For 8 films that contain aluminium, the mean nearest-neighbour distance and surface energy were calculated with MEAM, using LAMMPS, and are summarised in the table.

\begin{tabular}{lrrrr}
\hline
crystal & crystal structure & film & mean nearest-neighbour distance (Å) & surface energy (J/m²) \\
\hline
AlN(110) & rock salt & 7.2 Å & 1.99 & 2.717 \\
Al2Ni(11-20) & CdI2 type & 5.6 Å & 2.45 & 1.234 \\
AlFe3(111) & Cu3Au type & 8.3 Å & 2.54 & 1.872 \\
Al3Co(111) & Cu3Au type & 8.7 Å & 2.59 & 1.153 \\
Al6Co(010) & Immm & 9.4 Å & 2.64 & 1.038 \\
TiAl(11-20) & WC type & 5.8 Å & 2.74 & 1.802 \\
MgAl5(010) & C2/m & 7.3 Å & 2.78 & 0.794 \\
MgAl(10-10) & R-3m & 7.0 Å & 2.87 & 0.661 \\
\hline
\end{tabular}

Crystals with a higher surface energy tend to have a smaller mean nearest-neighbour distance, though not without exceptions. The tendency does not hold for TiAl(11-20) compared with Al3Co(111). With surface energy values of 1.802 J/m² and 1.153 J/m², their mean nearest-neighbour distances are 2.74 Å and 2.59 Å, so the mean nearest-neighbour distance of TiAl(11-20) is larger. The highest surface energy in the table is found for AlN(110) (2.717 J/m²), the lowest for MgAl(10-10) (0.661 J/m²).